Survey of distance to the site's neighbours, maximum atomic spin moment and change in volume per atom across point defects in crystals that contain nickel

We consider 18 point defects in crystals that contain nickel. Their distance to the site's neighbours, maximum atomic spin moment and change in volume per atom were computed in VASP at the PBE level and are listed below.

```
crystal      crystal structure                                            defect  mean distance to neighbours (Å)  max. spin moment of an atom (μB)  change in volume (%)
LaNi5                   P6/mmm                                           16.7% Y                           3.0553                              0.35                  -0.8
MnNiO3                     R-3                                            25% Mg                           2.0680                              2.90                  -0.8
TaFeNiPt                  P4mm                                          12.5% Pd                           2.7761                              2.91                   0.0
Ni4CuAgSn2                R-3m  25% Co, +1.6% biaxial strain in the (0001) plane                           2.8126                              0.88                   0.0
NiCO3                     R-3c                        Co-doped, cell of 40 atoms                           2.1057                              2.56                   0.4
FeCo2Ni                   Cmmm                                          12.5% Al                           2.5429                              2.57                   0.6
MnFe2Co2Ni7               Pmmm                                          7.14% Cu                           2.5420                              3.27                   0.6
Ni3Ag3Sn2                P-4m2                                          16.7% Fe                           2.7106                              2.35                   0.6
AlNiCuRu                 F-43m                        Ga-doped, cell of 32 atoms                           2.5713                              0.37                   0.7
FeNi                      P4mm                                          12.5% Al                           2.5435                              2.66                   0.7
Ti3NiO6                     R3                                           16.7% N                           1.9541                              0.97                   0.8
LiNiO2                I4_1/amd                                          12.5% Ge                           1.9329                              1.40                   1.6
MnNiCu2As2              P2_1/m                                          12.5% Sb                           2.6717                              3.49                   1.7
Fe2CoNi                   Pmmm                                            25% Pt                           2.5858                              2.65                   3.2
CrNiAs                   P-62m                        Pb-doped, cell of 27 atoms                           2.6318                              3.06                   3.5
BaNiS2                  P4/nmm                                            25% Al                           2.3638                              0.71                   3.6
Ni3Pd               Cu3Au type                                          8.33% Au                           2.6681                              0.75                   3.9
Al2CoNi                 P4/mmm                                            25% Au                           2.6430                              0.64                   4.5
```

The table gives no sign of a clear link between the distance to the site's neighbours and the change in volume per atom.